## Sheets that contain tellurium: band gap and interlayer binding energy

The data set covers 13 sheets that contain tellurium. For each crystal it gives band gap and interlayer binding energy, calculated with PBE+D3(BJ) using VASP.

| crystal | form | band gap (eV) | binding energy of the two layers (J/m²) |
|---|---|---|---|
| ZrTe2 | turned 180°, Te over a deeper Te | 0.0 | 0.4741 |
| VTe2 | turned 180°, Te over Te | 0.0 | 0.3689 |
| SiTe2 | parallel, Te over Si | 0.0 | 0.3817 |
| Al2TeSe | turned 180°, Se over Te | 1.4 | 0.1848 |
| HfTeS | parallel, Te over Hf | 0.0 | 0.3797 |
| BiSbTeSe2 | parallel, Se over Se | 0.7 | 0.2226 |
| ScInTe2S | parallel, S over In | 0.2 | 0.3508 |
| MnBi2Te4 | turned 180°, Te over Te | 0.5 | 0.2397 |
| Y2Te2Se | turned 180°, Te over Y | 0.7 | 0.3642 |
| Ga2TeSe | parallel, Te over Ga | 0.9 | 0.2984 |
| PtTeSe | parallel, Te over Se | 0.4 | 0.3080 |
| Pt2TeS | parallel, S over Pt | 0.0 | 0.6739 |
| Bi2Te3 | parallel, Te over Bi | 0.7 | 0.3742 |

The interlayer binding energies mostly run against the band gaps. A crystal with a larger band gap usually has a lower interlayer binding energy. Bi2Te3 and ScInTe2S run against this tendency. The band gap of Bi2Te3 is larger, at 0.7 eV against 0.2 eV. Yet its interlayer binding energy is higher, at 0.3742 J/m² against 0.3508 J/m².